We calculated the maximum instantaneous d-shell moment and maximum lasting d-shell moment of 16 crystals that contain indium. The calculations used PBEsol+DMFT and were run in w2dynamics 1.1.5 on the bands of Quantum ESPRESSO 7.5. The crystal structures were relaxed beforehand with another method, r2SCAN. DMFT describes the paramagnet at 600 K. The calculations do not give the mean atomic mass. It is derived from the formula of each crystal.

| crystal | structure | mean atomic mass (u) | max. instantaneous moment of a d shell (μB) | max. lasting moment of a d shell (μB) |
|---|---|---|---|---|
| NbInPt | half-Heusler | 134.27 | 1.76 | 0.00 |
| InCuPd2 | I4/mmm | 97.80 | 0.66 | 0.00 |
| InAu2Pd | I-4m2 | 153.79 | 0.65 | 0.01 |
| InAuPd | half-Heusler | 139.40 | 0.66 | 0.01 |
| In3Ni2 | P-3m1 | 92.37 | 0.95 | 0.03 |
| InNiSb | half-Heusler | 98.42 | 0.95 | 0.04 |
| InAu4Pd7 | P-43m | 137.30 | 0.66 | 0.04 |
| InNi4Sn2Sb | I4/mmm | 88.60 | 0.95 | 0.08 |
| In3Fe | P4_2/mnm | 100.08 | 1.83 | 0.41 |
| Ti2In5 | P4/mbm | 95.69 | 1.70 | 0.41 |
| YInCo2 | Pmma | 80.40 | 1.63 | 0.91 |
| InFe | P6/mmm | 85.33 | 2.43 | 2.00 |
| InFe6Pb5 | Imm2 | 123.82 | 2.45 | 2.04 |
| InFe5 | Cmmm | 65.67 | 2.62 | 2.32 |
| MnIn2 | P4/mmm | 94.86 | 3.36 | 3.11 |
| MnInCo2 | Heusler | 71.91 | 3.74 | 3.59 |

As a tendency, the maximum lasting d-shell moment is larger in crystals whose maximum instantaneous d-shell moment is larger. NbInPt and InAu4Pd7 go against this. NbInPt has a larger maximum instantaneous d-shell moment (1.76 μB against 0.66 μB), yet its maximum lasting d-shell moment is smaller (0.00 μB against 0.04 μB). Of the crystals in the table, 4 contain palladium. They average 0.01 μB in maximum lasting d-shell moment. The remaining crystals average 1.24 μB.